### Calculated mean nearest-neighbour distance, ionisation energy and band gap of films that contain oxygen

This table gives calculated values of the mean nearest-neighbour distance, ionisation energy and band gap for 7 films that contain oxygen. The calculations were carried out with PBE+U in SIESTA 5.4.2.

| crystal | crystal structure | film | mean nearest-neighbour distance (Å) | ionisation energy (eV) | band gap (eV) |
|---|---|---|---|---|---|
| Cu2O(111) | Pn-3m | 9.9 Å | 1.874 | 4.9 | 0.7 |
| TiO2(001) | Pbcn | 7.3 Å | 1.892 | 6.4 | 2.2 |
| ZrTiO4(100) | – | 8 Å, O at the surface | 1.939 | 6.6 | 3.1 |
| Zr2Ti2SeO7(100) | – | 8 Å, Se at the surface | 1.990 | 7.0 | 2.8 |
| HfTiO4(100) | I-4m2 | 3.9 Å | 1.921 | 7.1 | 3.7 |
| Zr2Ti2SO7(100) | – | 8 Å, S at the surface | 1.978 | 7.2 | 3.1 |
| BiVO4(110) | I4_1/amd | 5.2 Å | 1.831 | 7.6 | 3.2 |

Among the crystals in the table, BiVO4(110) has the highest ionisation energy, at 7.6 eV, and Cu2O(111) the lowest, at 4.9 eV. A higher ionisation energy usually goes together with a larger band gap in this table. A case that does not fit is that of Zr2Ti2SeO7(100) and ZrTiO4(100). The ionisation energy is 7.0 eV for Zr2Ti2SeO7(100) and 6.6 eV for ZrTiO4(100), and the band gap is 2.8 eV and 3.1 eV, so the crystal with the higher ionisation energy here has the smaller band gap.